Calculated values (PBEsol, VASP 6.6.1) of the work function, surface energy and density of states near the Fermi level for 10 films with (100) faces follow.

<table>
<tr><th>crystal</th><th>crystal structure</th><th>film</th><th>work function (eV)</th><th>surface energy (J/m²)</th><th>DOS within 0.2 eV of the Fermi level (states/eV per atom)</th></tr>
<tr><td>HfCoNiSi2(100)</td><td>P4/nmm</td><td>5.5 Å</td><td>4.7</td><td>2.69</td><td>0.951</td></tr>
<tr><td>CrFe4(100)</td><td>C2/m</td><td>11.4 Å</td><td>4.2</td><td>3.02</td><td>0.951</td></tr>
<tr><td>FeCoTe2(100)</td><td>Imm2</td><td>9.8 Å</td><td>4.6</td><td>0.83</td><td>0.860</td></tr>
<tr><td>Al3CoNi2(100)</td><td>Cmmm</td><td>4.0 Å</td><td>4.8</td><td>2.01</td><td>0.793</td></tr>
<tr><td>WSiGe(100)</td><td>Ibam</td><td>12.0 Å</td><td>4.5</td><td>2.26</td><td>0.669</td></tr>
<tr><td>NiGe(100)</td><td>Pnma</td><td>7.9 Å</td><td>4.7</td><td>2.01</td><td>0.560</td></tr>
<tr><td>NiB(100)</td><td>Cmcm</td><td>5.8 Å</td><td>5.2</td><td>2.69</td><td>0.417</td></tr>
<tr><td>Ag2Pd(100)</td><td>C2/m</td><td>6.9 Å</td><td>4.9</td><td>1.21</td><td>0.391</td></tr>
<tr><td>Pd2SiGe(100)</td><td>P2_1</td><td>9.9 Å</td><td>4.6</td><td>0.82</td><td>0.345</td></tr>
<tr><td>AlBP2(100)</td><td>C2/m</td><td>11.7 Å</td><td>5.3</td><td>0.78</td><td>0.217</td></tr>
</table>

Surface energy and density of states near the Fermi level tend to rise together in this table. NiB(100) and FeCoTe2(100) do not fit. The surface energy is higher for NiB(100) (2.69 J/m² against 0.83 J/m²), while the density of states near the Fermi level of NiB(100) is lower (0.417 states/eV per atom against 0.860 states/eV per atom). FeCoTe2(100) and Pd2SiGe(100) have nearly the same surface energy (0.83 J/m² and 0.82 J/m²) but clearly different density of states near the Fermi level (0.860 states/eV per atom and 0.345 states/eV per atom).